### Table of band gaps for crystals of space group P2/m that contain oxygen

The table below lists the band gaps of 14 crystals of space group P2/m that contain oxygen, which we calculate with r2SCAN in GPAW. The formula gives the mean atomic mass, so no calculation enters it.

| crystal | mean atomic mass (u) | band gap (eV) |
|---|---|---|
| Si3SnO8 | 27.58 | 3.97 |
| Hf3SnO8 | 65.18 | 3.85 |
| Hf3GeO8 | 61.34 | 3.15 |
| SiGe3O8 | 31.16 | 3.02 |
| LaScAg2O4 | 57.95 | 2.81 |
| Ca4SnPbO8 | 43.87 | 2.51 |
| Zr2SiGeO8 | 34.26 | 2.00 |
| Cu7AuO4 | 58.82 | 0.57 |
| TiCu3O4 | 37.81 | 0.41 |
| Cu2PdPtO4 | 61.57 | 0.00 |
| HfTiW2O8 | 60.17 | 0.00 |
| TiV3O8 | 27.39 | 0.00 |
| ZrHfO | 95.24 | 0.00 |
| Hf3NbO8 | 63.03 | 0.00 |

Compare LaScAg2O4 and Cu7AuO4: almost equal in mean atomic mass (57.95 u, 58.82 u), they part clearly in band gap (2.81 eV, 0.57 eV). The band gap does not follow the mean atomic mass in any clear way here. Averaging the band gap gives 3.44 eV over the 3 crystals that contain tin and 1.09 eV over the others.